In this section we compare 7 films that contain gold. With PET-MAD-S 1.6 in UPET 0.3.1, we calculate their mean nearest-neighbour distance and surface energy, which the table lists.

```json
[
  {"crystal": "Ni2AuBi(110)", "crystal structure": "Heusler", "film": "6.7 Å", "mean nearest-neighbour distance (Å)": 2.6247, "surface energy (J/m²)": 0.743},
  {"crystal": "CuAgAu2Sn2(100)", "crystal structure": "Immm", "film": "4.1 Å", "mean nearest-neighbour distance (Å)": 2.6677, "surface energy (J/m²)": 0.703},
  {"crystal": "Cd2CuAuPb2(110)", "crystal structure": "F222", "film": "4.8 Å", "mean nearest-neighbour distance (Å)": 2.6833, "surface energy (J/m²)": 0.620},
  {"crystal": "Mg3Au(0001)", "crystal structure": "P6_3/mmc", "film": "12.8 Å", "mean nearest-neighbour distance (Å)": 2.7468, "surface energy (J/m²)": 0.951},
  {"crystal": "AuSb2(001)", "crystal structure": "Pa-3", "film": "13.6 Å", "mean nearest-neighbour distance (Å)": 2.7551, "surface energy (J/m²)": 0.409},
  {"crystal": "TiAu4(100)", "crystal structure": "I4/m", "film": "6.5 Å", "mean nearest-neighbour distance (Å)": 2.7606, "surface energy (J/m²)": 1.621},
  {"crystal": "CdAuSn2(10-10)", "crystal structure": "P-3m1", "film": "3.9 Å", "mean nearest-neighbour distance (Å)": 2.7873, "surface energy (J/m²)": 0.454}
]
```

Sorting the crystals by surface energy does not bring the mean nearest-neighbour distance into any clear order. At 1.621 J/m², the surface energy of TiAu4(100) is the highest surface energy in the table. The lowest surface energy belongs to AuSb2(001), with 0.409 J/m².